Below, 10 single layers that contain nitrogen are listed together with their electron affinity and mean nearest-neighbour distance. All values were computed in CP2K 2026.2 with PBE.

| crystal | electron affinity (eV) | mean nearest-neighbour distance (Å) |
|---|---|---|
| ZrSnN2Cl2 | 6.025 | 2.34 |
| HfSnN2Cl2 | 5.960 | 2.33 |
| Ge2IN | 4.465 | 2.20 |
| Ge2BrN | 4.284 | 2.16 |
| Ga3P2N | 3.970 | 2.00 |
| Al3P2N | 2.807 | 1.97 |
| GaN | 3.182 | 1.86 |
| B2PN | 3.174 | 1.56 |
| B3PN2 | 2.671 | 1.54 |
| AlBN2 | 1.787 | 1.54 |

Mean nearest-neighbour distance and electron affinity are positively correlated in this set: crystals whose mean nearest-neighbour distance is larger mostly have a larger electron affinity. This does not apply to every pair. Al3P2N has a larger mean nearest-neighbour distance than GaN (1.97 Å and 1.86 Å) and nevertheless a smaller electron affinity (2.807 eV and 3.182 eV). The largest electron affinity in the table belongs to ZrSnN2Cl2 (6.025 eV), the smallest electron affinity to AlBN2 (1.787 eV).